Calculated maximum instantaneous d-shell moment and maximum lasting d-shell moment for crystals of three elements

For 9 crystals of three elements, the table gives the maximum instantaneous d-shell moment and maximum lasting d-shell moment as calculated with PBEsol+DMFT. The calculations were run in w2dynamics 1.1.5 on the bands of Quantum ESPRESSO 7.5. These values were computed on structures that had already been relaxed with PBEsol. DMFT describes the paramagnet at 600 K. The mean atomic mass needs no calculation of this kind, since it follows from the formula of each crystal.

\begin{tabular}{lrrrr}
\hline
crystal & structure & max. instantaneous moment of a d shell (μB) & max. lasting moment of a d shell (μB) & mean atomic mass (u) \\
\hline
Y2CuO4 & I4/mmm & 0.8 & 0.2 & 43.62 \\
Mn3Fe3Ge2 & Pmmm & 3.0 & 2.6 & 59.70 \\
CsNbCl3 & P6\_3/mmc & 1.7 & 0.4 & 66.43 \\
MgMoF6 & R-3 & 2.1 & 1.9 & 29.28 \\
SmNiO3 & cubic perovskite & 1.3 & 0.4 & 51.41 \\
CaMoO3 & I4/mcm & 1.8 & 0.6 & 36.80 \\
BaMn3O4 & Cmmm & 4.8 & 4.7 & 45.77 \\
Mn4SiGe3 & R3 & 2.1 & 0.9 & 58.22 \\
Fe3Ni2Pt & Pmma & 2.7 & 2.4 & 80.00 \\
\hline
\end{tabular}

Of all the crystals here, BaMn3O4 has the largest maximum instantaneous d-shell moment (4.8 μB), while Y2CuO4 has the smallest (0.8 μB). Crystals with a larger maximum lasting d-shell moment mostly have a larger maximum instantaneous d-shell moment as well. On average, the maximum instantaneous d-shell moment is 3.3 μB for the 3 crystals that contain manganese and 1.7 μB for the remaining ones.